The table below lists mean nearest-neighbour distance and formation energy for 8 crystals of space group Cmmm, calculated with PBEsol in Quantum ESPRESSO. The mean atomic mass is not a calculated result. It follows directly from the formula.

| crystal | mean nearest-neighbour distance (Å) | formation energy (eV/atom) | mean atomic mass (u) |
|---|---|---|---|
| Ba3LaSi8 | 2.6856 | -0.4522 | 64.63 |
| ScTi3O4 | 2.1286 | -2.6163 | 31.57 |
| ZrSi3O8 | 1.8138 | -2.8073 | 25.29 |
| Sr4TiRuO8 | 2.0940 | -2.6958 | 44.81 |
| TaNb2N3 | 2.1728 | -1.1665 | 68.13 |
| Mg3ZnS4 | 2.5547 | -1.2503 | 33.32 |
| La4PtO8 | 2.1342 | -2.7569 | 67.59 |
| ScInN2 | 2.2497 | -0.9405 | 46.95 |

The formation energy of Ba3LaSi8 is the highest in the set (-0.4522 eV/atom), and that of ZrSi3O8 is the lowest (-2.8073 eV/atom). In most cases, the crystal with the higher formation energy also has the larger mean nearest-neighbour distance. ScTi3O4 and La4PtO8 do not fit the tendency. The formation energy of ScTi3O4 is higher (-2.6163 eV/atom against -2.7569 eV/atom), while its mean nearest-neighbour distance is smaller (2.1286 Å against 2.1342 Å). For the 4 entries that contain oxygen, the average formation energy comes to -2.7191 eV/atom, and for the remainder to -0.9524 eV/atom.